## Values of maximum atomic spin moments across crystals that contain iron

Calculations with r2SCAN in VASP give the maximum atomic spin moments of 9 crystals that contain iron, collected in the table. Before the calculations, each crystal structure was relaxed with PBE+U. The mean atomic mass is not a calculated result but follows from the chemical formula.

```
crystal              max. spin moment of an atom (μB)  mean atomic mass (u)
Ta2CdFeO7 (Ima2)                                 3.65                 58.38
Ta2Zn2Fe2O9 (C2)                                 3.65                 49.89
Fe6PbO8 (I4/mmm)                                 3.66                 44.68
Cd2FeNi3O8 (R-3m)                                3.92                 41.77
FeAgPO4 (P2_1/c)                                 3.63                 36.95
ZnFe2O4 (spinel)                                 4.14                 34.44
ZnCr3Fe8O16 (P-4m2)                              4.07                 33.00
Li2NbFe3O8 (Cc)                                  4.09                 28.74
Li4Fe2Cu2O7 (C2/c)                               4.08                 25.24
```

- At the extremes of maximum atomic spin moment lie ZnFe2O4, with 4.14 μB, and FeAgPO4, with 3.63 μB.
- A higher mean atomic mass mostly goes with a smaller maximum atomic spin moment.
- Compared with FeAgPO4, Fe6PbO8 has a higher mean atomic mass, 44.68 u against 36.95 u, and nevertheless a larger maximum atomic spin moment, 3.66 μB against 3.63 μB.
- Likewise, ZnFe2O4 combines a higher mean atomic mass than Li4Fe2Cu2O7 (34.44 u vs. 25.24 u) with a larger maximum atomic spin moment (4.14 μB vs. 4.08 μB).